The table lists 10 crystals that contain gallium with their volume per atom and density, calculated with PET-OMAD-S in UPET.

```
crystal             volume per atom (Å³)  density (g/cm³)
Ga2Tl2Te3Se (Pma2)                  28.5              7.4
Ga2HgSe4 (I-4)                      25.3              6.2
Sc3GaGe (Pm-3m)                     24.3              3.8
Ga6Sb2AsP3 (C2)                     23.1              5.0
Ga5As2P3 (I-4m2)                    21.1              4.7
GaAg2Si2B (P-6m2)                   16.1              6.1
GaCu (P3m1)                         13.9              8.0
ScGaInN3 (Imm2)                     11.1              6.8
ScGaN2 (I4_1/amd)                   10.4              5.7
ScGa3N4 (Pm-3m)                     10.0              6.4
```

Sorting the crystals by volume per atom gives no clear pattern in their density. To obtain density, divide the mean atomic mass by the volume per atom. If the mass is in u and the volume in Å³, the result times 1.6605 is the density in g/cm³.